## Computed mean nearest-neighbour distance and surface energy for films that contain tin

The table lists the mean nearest-neighbour distance and surface energy of 10 films that contain tin, all calculated with PET-OMat-S in UPET.

```
crystal           crystal structure    film  mean nearest-neighbour distance (Å)  surface energy (J/m²)
SrSnS2(010)                  P2_1/c  11.7 Å                               2.7189                    0.2
SnSe(110)                 rock salt  14.9 Å                               2.9133                    0.3
GeSnTe2(010)                     Cm   6.4 Å                               2.7866                    0.3
AuSnBi(11-20)                  P3m1   4.2 Å                               2.8009                    0.4
Si2GeSn(010)                     Cm  10.3 Å                               2.5385                    0.5
PtSn4(001)                     Ccce   6.5 Å                               2.6728                    0.5
CoAg2Sn2(11-20)               P-6m2   4.4 Å                               2.6739                    0.8
Si2GeSnC2(11-20)               P3m1   6.9 Å                               1.9848                    0.9
Ni3Sn(0001)                P6_3/mmc   6.3 Å                               2.5589                    1.4
SiSnC2(11-20)                P6_3mc   6.7 Å                               1.9015                    1.7
```

The surface energy and the mean nearest-neighbour distance tend to move in opposite directions: crystals with a higher surface energy mostly show a smaller mean nearest-neighbour distance. An exception is AuSnBi(11-20) against SrSnS2(010): AuSnBi(11-20) has the higher surface energy of the two (0.4 J/m² against 0.2 J/m²), yet its mean nearest-neighbour distance of 2.8009 Å is larger than that of SrSnS2(010) (2.7189 Å). Among these crystals, SnSe(110) has the largest mean nearest-neighbour distance, at 2.9133 Å, while SiSnC2(11-20) has the smallest, at 1.9015 Å.